We calculated the Fermi velocity, degree of spin polarisation near the Fermi level and density of states near the Fermi level for 7 crystals that contain vanadium and collected the results in the table below. The method was LDA, and the program was FLEUR MaX-R8.1. We did not relax the structures in this step. They had already been relaxed with PBE.

| crystal | mean Fermi velocity (×10⁵ m/s) | degree of spin polarisation (%) | DOS within 0.2 eV of the Fermi level (states/eV per atom) |
|---|---|---|---|
| HfV (WC type) | 2.1 | 37.1 | 1.6 |
| VFe (CsCl type) | 2.5 | 58.3 | 1.5 |
| NaVS2 (R3m) | 0.8 | 94.6 | 1.1 |
| VFeIrGe (F-43m) | 1.8 | 71.5 | 0.9 |
| VGe2B (R3m) | 2.0 | 15.7 | 0.9 |
| VCrN2 (P4/mmm) | 3.2 | 4.3 | 0.8 |
| VAg3 (Cu3Au type) | 3.3 | 32.7 | 0.8 |

The degree of spin polarisation near the Fermi level was highest for NaVS2 at 94.6 % and lowest for VCrN2 at 4.3 %. Next we compared the Fermi velocity with the degree of spin polarisation near the Fermi level. Crystals with a higher Fermi velocity mostly had a lower degree of spin polarisation near the Fermi level, though not in every case. The trend did not hold for every pair. VFe had the higher Fermi velocity (2.5 ×10⁵ m/s against 2.0 ×10⁵ m/s), yet its degree of spin polarisation near the Fermi level (58.3 %) was higher than that of VGe2B (15.7 %).